### Elastic constant C12, lattice parameter a and density of crystals of the CdI2 type

Below are 7 crystals of the CdI2 type. For each, the table gives elastic constant C12, lattice parameter a and density as calculated with rVV10 in the unnamed code.

```
crystal  C12 (GPa)  a (Å)  density (g/cm³)
SiO2        115.92  2.714              3.4
PtSe2        53.13  3.828              9.0
SiS2         43.77  3.327              2.7
SiSe2        35.87  3.549              4.6
CoCl2        32.12  3.563              3.5
ZrTe2        16.16  4.015              6.1
GeCl2        16.14  3.936              3.1
```

The highest elastic constant C12 is that of SiO2, at 115.92 GPa. The lowest elastic constant C12 is that of GeCl2, at 16.14 GPa. Lattice parameter a and elastic constant C12 tend to move in opposite directions. Where the lattice parameter a is larger, the elastic constant C12 is mostly lower. An example that breaks the trend is PtSe2, whose lattice parameter a of 3.828 Å is larger than the 3.549 Å of SiSe2, but whose elastic constant C12 of 53.13 GPa is higher than the 35.87 GPa of SiSe2. The 3 crystals that contain silicon have a mean elastic constant C12 of 65.19 GPa. The others have a mean elastic constant C12 of 29.39 GPa.